# Crystals of space group P2_1/m and their transverse speed of sound, longitudinal speed of sound, Young's modulus and formation energy

The numbers below are calculated, not measured. They give transverse speed of sound, longitudinal speed of sound, Young's modulus and formation energy for 14 crystals of space group P2_1/m, from MACE-MPA-0 runs in MACE 0.3.16.

```json
[
  {"crystal": "SiSn2Pb", "transverse speed of sound (km/s)": 1.23, "longitudinal speed of sound (km/s)": 2.803, "Young's modulus (GPa)": 24.95, "formation energy (eV/atom)": 0.2109},
  {"crystal": "Co5AgPd", "transverse speed of sound (km/s)": 2.82, "longitudinal speed of sound (km/s)": 5.301, "Young's modulus (GPa)": 196.31, "formation energy (eV/atom)": 0.1861},
  {"crystal": "Co2NiPd", "transverse speed of sound (km/s)": 2.92, "longitudinal speed of sound (km/s)": 5.540, "Young's modulus (GPa)": 214.29, "formation energy (eV/atom)": 0.0627},
  {"crystal": "CrNi6Mo", "transverse speed of sound (km/s)": 3.29, "longitudinal speed of sound (km/s)": 6.189, "Young's modulus (GPa)": 252.30, "formation energy (eV/atom)": -0.0526},
  {"crystal": "Re2SbS2", "transverse speed of sound (km/s)": 2.12, "longitudinal speed of sound (km/s)": 3.762, "Young's modulus (GPa)": 114.25, "formation energy (eV/atom)": -0.1792},
  {"crystal": "CoNiSiGe", "transverse speed of sound (km/s)": 3.16, "longitudinal speed of sound (km/s)": 5.999, "Young's modulus (GPa)": 186.44, "formation energy (eV/atom)": -0.3943},
  {"crystal": "CaMgH4", "transverse speed of sound (km/s)": 3.62, "longitudinal speed of sound (km/s)": 6.430, "Young's modulus (GPa)": 58.18, "formation energy (eV/atom)": -0.4238},
  {"crystal": "NiPtSiGe", "transverse speed of sound (km/s)": 2.37, "longitudinal speed of sound (km/s)": 4.685, "Young's modulus (GPa)": 150.99, "formation energy (eV/atom)": -0.4945},
  {"crystal": "Ta3NbC2", "transverse speed of sound (km/s)": 3.05, "longitudinal speed of sound (km/s)": 5.826, "Young's modulus (GPa)": 320.54, "formation energy (eV/atom)": -0.6113},
  {"crystal": "TiTaSi2", "transverse speed of sound (km/s)": 3.47, "longitudinal speed of sound (km/s)": 6.129, "Young's modulus (GPa)": 238.23, "formation energy (eV/atom)": -0.6299},
  {"crystal": "PtIrSi2", "transverse speed of sound (km/s)": 2.71, "longitudinal speed of sound (km/s)": 5.161, "Young's modulus (GPa)": 238.73, "formation energy (eV/atom)": -0.7234},
  {"crystal": "HfMoS3", "transverse speed of sound (km/s)": 2.76, "longitudinal speed of sound (km/s)": 4.798, "Young's modulus (GPa)": 129.33, "formation energy (eV/atom)": -1.1283},
  {"crystal": "Li4H3IO3", "transverse speed of sound (km/s)": 1.92, "longitudinal speed of sound (km/s)": 3.713, "Young's modulus (GPa)": 21.01, "formation energy (eV/atom)": -1.6511},
  {"crystal": "LaScO3", "transverse speed of sound (km/s)": 3.04, "longitudinal speed of sound (km/s)": 5.712, "Young's modulus (GPa)": 114.16, "formation energy (eV/atom)": -3.6362}
]
```

Crystals with a higher transverse speed of sound mostly have a higher longitudinal speed of sound as well. It's a tendency, not a rule. The trend breaks for TiTaSi2 and CrNi6Mo. Their transverse speeds of sound are 3.47 km/s and 3.29 km/s, their longitudinal speeds of sound 6.129 km/s and 6.189 km/s. So TiTaSi2 has the higher transverse speed of sound but a lower longitudinal speed of sound. The highest transverse speed of sound in the table belongs to CaMgH4 (3.62 km/s). The lowest belongs to SiSn2Pb (1.23 km/s).